For 13 crystals that contain lead, the density and longitudinal speed of sound were calculated with PET-MAD-S 1.6 in UPET and are given in the table. The mean atomic mass column follows directly from the formula, not from the calculations.

\begin{tabular}{lrrr}
\hline
crystal & density (g/cm³) & longitudinal speed of sound (km/s) & mean atomic mass (u) \\
\hline
Si9GePb2C12 (P3m1) & 5.3 & 8.6 & 37 \\
Si4PbC5 (I-4) & 5.4 & 8.5 & 38 \\
Zr2Pb2N3F3 (Pmmm) & 7.7 & 5.1 & 70 \\
CaAl4PbSe8 (P422) & 4.5 & 3.8 & 70 \\
Cd2SnPbP4 (I-4) & 5.3 & 4.2 & 84 \\
CdSnPb2S4 (P4/mmm) & 6.5 & 3.9 & 97 \\
Ca2Sn5Pb (Pmmm) & 6.7 & 3.1 & 110 \\
GePb2C (R3m) & 8.2 & 3.2 & 125 \\
Zr10ZnCdPb6 (P-31m) & 9.6 & 4.2 & 130 \\
Pb2SeS (Fd-3m) & 7.8 & 3.3 & 131 \\
Pb6Te2SeS3 (C2/m) & 7.7 & 3.2 & 139 \\
NbPb2 (P6\_222) & 12.1 & 3.6 & 169 \\
PdPb4 (Ccce) & 11.1 & 2.3 & 187 \\
\hline
\end{tabular}

Si9GePb2C12 has the highest longitudinal speed of sound of the table, 8.6 km/s, and PdPb4 the lowest, 2.3 km/s. Where the mean atomic mass is higher, the longitudinal speed of sound is usually lower. An exception is NbPb2: its mean atomic mass is higher than that of Ca2Sn5Pb (169 u against 110 u), yet its longitudinal speed of sound is higher (3.6 km/s against 3.1 km/s).